### Calculated values of defect formation energy and maximum shift of a host atom for point defects in crystals that contain aluminium

Calculations with PBEsol in GPAW were made for 11 point defects in crystals that contain aluminium, and the defect formation energy and maximum shift of a host atom obtained from them are listed below.

| crystal | crystal structure | defect | defect formation energy (eV) | max. shift of a host atom (Å) |
|---|---|---|---|---|
| GaAlAs2 | Cm | Kr interstitial, cell of 25 atoms | 5.050 | 1.519 |
| Al5As3P2 | Cm | Al vacancy (site 2 of 5), cell of 29 atoms | 4.376 | 0.297 |
| AlAs | Imm2 | Al interstitial, −1.6% biaxial strain in the (110) plane, cell of 33 atoms | 3.526 | 0.186 |
| AlInP2 | P-4m2 | In-on-P antisite, cell of 32 atoms | 3.362 | 0.314 |
| ScAlIn2N4 | Cmmm | N interstitial, cell of 33 atoms | 2.876 | 0.488 |
| Al6Fe | Cmcm | Fe vacancy, cell of 27 atoms | 1.169 | 0.154 |
| BaAlGe | P-6m2 | Al vacancy, cell of 23 atoms | 1.086 | 0.130 |
| Al5Cu | Cmmm | Cu vacancy, cell of 35 atoms | 0.771 | 0.024 |
| LiAl | I4_1/amd | Al-on-Li antisite, −0.75% biaxial strain in the (001) plane, cell of 32 atoms | 0.699 | 0.029 |
| AlIr3 | Cu3Au type | Al-on-Ir antisite, cell of 32 atoms | 0.296 | 0.077 |
| AlInCu2O4 | P-3m1 | Al-on-Cu antisite, cell of 32 atoms | −0.793 | 0.166 |

Of all the crystals listed, the Kr interstitial in GaAlAs2 had the largest maximum shift of a host atom and the Cu vacancy in Al5Cu the smallest. In most cases, a crystal with a larger maximum shift of a host atom than another also had a higher defect formation energy. This did not hold for the Al-on-Cu antisite in AlInCu2O4 and the Cu vacancy in Al5Cu. The maximum shift of a host atom of the Al-on-Cu antisite in AlInCu2O4 was larger (0.166 Å against 0.024 Å), while its defect formation energy was lower (−0.793 eV against 0.771 eV). The mean maximum shift of a host atom was 0.667 Å for the 3 crystals that contain arsenic and 0.173 Å for the others.